Crystals that contain aluminium compared by Fermi velocity and formation energy

Below are Fermi velocity and formation energy of 12 crystals that contain aluminium, calculated with PBE+D3(BJ) using GPAW.

```
crystal	structure	mean Fermi velocity (×10⁵ m/s)	formation energy (eV/atom)
AlAuO2	P3m1	1.3	-1.284
AlCuSeO	Pmm2	3.7	-0.703
Al2Cd	I4/mmm	13.4	0.118
AlCuAsBr	R3m	6.0	-0.069
Al2Pb	I4/mmm	11.3	0.238
Al2Cu	I4/mmm	11.3	-0.086
NaAlSeO	Pmm2	5.3	-1.222
Al2Ga	CdI2 type	14.4	0.009
AlAuPBr	R3m	4.4	-0.252
SrAlSi	P-6m2	5.8	-0.408
AlCuAsI	R3m	7.2	-0.023
AlCuO2	P4/mmm	1.8	-1.272
```

- The highest Fermi velocity belongs to Al2Ga (14.4 ×10⁵ m/s) and the lowest to AlAuO2 (1.3 ×10⁵ m/s).
- A higher Fermi velocity usually goes with a higher formation energy.
- An exception: Al2Ga has a higher Fermi velocity than Al2Pb (14.4 ×10⁵ m/s, 11.3 ×10⁵ m/s), and still its formation energy is lower (0.009 eV/atom, 0.238 eV/atom).
- Mean Fermi velocity: 3.0 ×10⁵ m/s for the 4 crystals that contain oxygen, 9.2 ×10⁵ m/s for the others.